The table below lists the surface energy and mean nearest-neighbour distance of 14 films that contain lithium, all calculated with PET-MAD-S 1.6 in UPET 0.3.1.

```
crystal	crystal structure	film	surface energy (J/m²)	mean nearest-neighbour distance (Å)
Na2LiTe3(100)	Cmcm	14.1 Å	0.342	3.020
LiAl3(111)	Cu3Au type	20.9 Å	0.839	2.811
Li3Bi(0001)	P6_3/mmc	8.5 Å	0.388	2.729
LiAg(10-10)	NiAs type	5.1 Å	0.742	2.724
RbLiS(100)	P4/nmm	8.7 Å	0.415	2.674
LiAg3Cl4(100)	C2/m	12.8 Å	0.380	2.591
LiGaPd2(110)	Heusler	8.4 Å	1.151	2.546
Li2Pt(11-20)	P6/mmm	6.3 Å	1.005	2.439
Li2BrCl(11-20)	P3m1	16.0 Å	0.207	2.374
LiNbS3(11-20)	R3c	12.6 Å	0.344	2.323
LiGaS2(11-20)	P3m1	15.2 Å	0.261	2.237
RbNaLi2O2(100)	Pmn2_1	5.2 Å	0.482	1.976
LiAlO2(001)	P4_12_12	6.3 Å	1.792	1.733
LiC(010)	Immm	4.8 Å	0.875	1.681
```

At the upper end of the range of mean nearest-neighbour distance lies Na2LiTe3(100) with 3.020 Å, and at the lower end LiC(010) with 1.681 Å. For these entries, knowing the mean nearest-neighbour distance does not allow the surface energy to be judged in any clear way.